The table summarizes the density, mean nearest-neighbour distance and formation energy computed for 18 crystals that contain palladium, using the PBEsol method as implemented in the unnamed code. The values of the mean atomic mass are derived from the composition alone and are not results of the calculations.

| crystal | structure | density (g/cm³) | mean nearest-neighbour distance (Å) | formation energy (eV/atom) | mean atomic mass (u) |
|---|---|---|---|---|---|
| K2AgPdF6 | Fm-3m | 4.282 | 2.2659 | -1.8638 | 41 |
| NiPdSi4 | R-3m | 5.305 | 2.3642 | -0.3458 | 46 |
| CoPdIrRuSi8 | Pmm2 | 6.532 | 2.3600 | -0.4602 | 57 |
| Al5CoPd3 | Imm2 | 6.793 | 2.4924 | -0.6245 | 57 |
| Ni5Pd | P-3m1 | 9.822 | 2.4537 | 0.0898 | 67 |
| ZnFe2Pd | P4/mmm | 9.166 | 2.5575 | 0.1782 | 71 |
| PdRu3Si2Ge2 | Pm | 8.970 | 2.4343 | -0.5014 | 76 |
| FePd | C2/m | 10.193 | 2.5213 | -0.0170 | 81 |
| PdMoGe2 | P2_1 | 9.539 | 2.5269 | -0.2838 | 87 |
| In4Ni3Cu2Ag2Pd5 | Cm | 10.545 | 2.6629 | -0.2196 | 94 |
| InFeAgPd | F-43m | 10.048 | 2.7440 | 0.0234 | 96 |
| Pd4Ir4Si5Ge3 | Pm | 10.889 | 2.4241 | -0.6147 | 97 |
| HfTiPd6 | P4/mmm | 11.990 | 2.7426 | -0.7791 | 108 |
| TaPd3Rh5 | Imm2 | 13.217 | 2.6856 | -0.2283 | 113 |
| Pd3Rh5W | Imm2 | 13.425 | 2.6583 | -0.0984 | 113 |
| LuPdGe | P6_3mc | 10.710 | 2.6547 | -0.9332 | 118 |
| HfPd3 | Cu3Au type | 13.346 | 2.7976 | -0.8855 | 124 |
| AgAu2Pd3 | Amm2 | 14.478 | 2.7864 | -0.0465 | 137 |

- Among the crystals listed, HfPd3 exhibits the largest mean nearest-neighbour distance, at 2.7976 Å, while K2AgPdF6 exhibits the smallest, at 2.2659 Å.
- Crystals with a higher mean atomic mass tend to show a larger mean nearest-neighbour distance as well.
- This tendency is not followed by Pd4Ir4Si5Ge3 and ZnFe2Pd. Although the mean atomic mass of Pd4Ir4Si5Ge3 is higher (97 u against 71 u), its mean nearest-neighbour distance of 2.4241 Å is smaller than the 2.5575 Å of ZnFe2Pd.
- LuPdGe and InFeAgPd do not follow the tendency either. With 118 u against 96 u, the mean atomic mass of LuPdGe is higher, but its mean nearest-neighbour distance is smaller (2.6547 Å against 2.7440 Å).